Here are 7 boron interstitials, each with its maximum shift of a host atom and maximum atomic spin moment as calculated with PBEsol in VASP 6.6.1.

| crystal | crystal structure | defect | max. shift of a host atom (Å) | max. spin moment of an atom (μB) |
|---|---|---|---|---|
| AlBP2 | P-4m2 | B interstitial, cell of 33 atoms | 0.774 | 0.12 |
| GaBSb2 | P-4m2 | B interstitial, cell of 33 atoms | 0.764 | 0.12 |
| B2O3 | P3_121 | B interstitial, cell of 46 atoms | 0.865 | 0.25 |
| BaB2S4 | Cc | B interstitial, cell of 29 atoms | 0.658 | 0.25 |
| BN | Cmc2_1 | B interstitial, +1.6% biaxial strain in the (11-20) plane, cell of 33 atoms | 0.725 | 0.33 |
| Ni | fcc | B interstitial, cell of 28 atoms | 0.126 | 0.61 |
| Fe3Ni | Cu3Au type | B interstitial, cell of 33 atoms | 0.182 | 1.82 |

On the whole, the maximum shift of a host atom drops as the maximum atomic spin moment rises, though not in every case. The tendency does not hold for the B interstitial in B2O3 and the B interstitial in GaBSb2. With 0.25 μB, the B interstitial in B2O3 has a larger maximum atomic spin moment than the B interstitial in GaBSb2 (0.12 μB), while its maximum shift of a host atom, 0.865 Å, is larger than that of the B interstitial in GaBSb2 (0.764 Å).